Calculated density and volume per atom for 16 crystals of space group P-3m1. Method: PBE. Code: the unnamed code. Not computed: mean atomic mass. It is fixed by the formula.

| crystal | mean atomic mass (u) | density (g/cm³) | volume per atom (Å³) |
|---|---|---|---|
| FePt2 | 148.67 | 17.0 | 14.5 |
| Hf3C2 | 111.90 | 12.4 | 15.0 |
| PtF2 | 77.69 | 11.7 | 11.0 |
| Ta2Sn3 | 143.61 | 10.0 | 23.8 |
| Fe3Co2 | 57.08 | 8.9 | 10.6 |
| Bi3Sb2 | 174.09 | 8.4 | 34.6 |
| AlHgSe2 | 96.38 | 6.9 | 23.0 |
| In7O | 102.47 | 6.9 | 24.6 |
| Sn2As3 | 92.44 | 6.0 | 25.5 |
| Sc3I2 | 77.73 | 5.0 | 25.9 |
| Ga3Se2 | 73.42 | 5.0 | 24.5 |
| Ga2O | 51.81 | 4.8 | 17.8 |
| Be5Te2 | 42.89 | 4.0 | 17.8 |
| CsSi3 | 54.29 | 3.3 | 27.2 |
| MgSi2N2 | 21.70 | 2.6 | 13.9 |
| Na2CdS2 | 44.50 | 2.2 | 33.4 |

Trend: higher mean atomic mass, higher density. It holds for most rows, not all. One case that does not fit: In7O against PtF2. The mean atomic mass of In7O is higher (102.47 u against 77.69 u). Its density is lower (6.9 g/cm³ against 11.7 g/cm³).

In7O is the less dense one. Its atoms are heavier than those of PtF2. But its volume per atom is 24.6 Å³, against 11.0 Å³. Since density is mass over volume per atom, the extra room decides it. Another exception: Sn2As3 against Fe3Co2. The mean atomic mass of Sn2As3 is higher, 92.44 u against 57.08 u. Its density is still lower, 6.0 g/cm³ against 8.9 g/cm³. The atoms of Sn2As3 are heavier than those of Fe3Co2, yet Sn2As3 is less dense. They take up more room: 25.5 Å³ per atom against 10.6 Å³. Density is mean atomic mass over volume per atom, so this explains it.